### Computed values of change in volume per atom and distance to the site's neighbours for point defects in crystals that contain germanium

The following table holds calculated change in volume per atom and distance to the site's neighbours for 7 point defects in crystals that contain germanium. The calculations used PET-MAD-S 1.6 and were run in UPET.

| crystal | crystal structure | defect | change in volume (%) | mean distance to neighbours (Å) |
|---|---|---|---|---|
| ThNi2Ge2 | I4/mmm | 25% Sb, +0.75% biaxial strain in the (001) plane | 3.44 | 2.567 |
| Si7Ge3 | Cm | 16.7% In | 2.44 | 2.559 |
| Ti2SiGe | Cmmm | 25% Nb | 1.92 | 2.832 |
| Si3Ge4Sn | Pmm2 | 8.33% In | 1.81 | 2.580 |
| Mo3Ge | Pm-3n | 25% Ga | 0.05 | 2.763 |
| GeSn | C2/m | 5.56% Si, +4.5% biaxial strain in the (010) plane | -0.21 | 3.065 |
| Si7Ge | Pmm2 | P-doped, cell of 32 atoms | -1.04 | 2.340 |

The largest change in volume per atom in the table belongs to ThNi2Ge2 with 25% Sb, the smallest change in volume per atom to P-doped Si7Ge. No tendency connects the change in volume per atom with the distance to the site's neighbours among these crystals.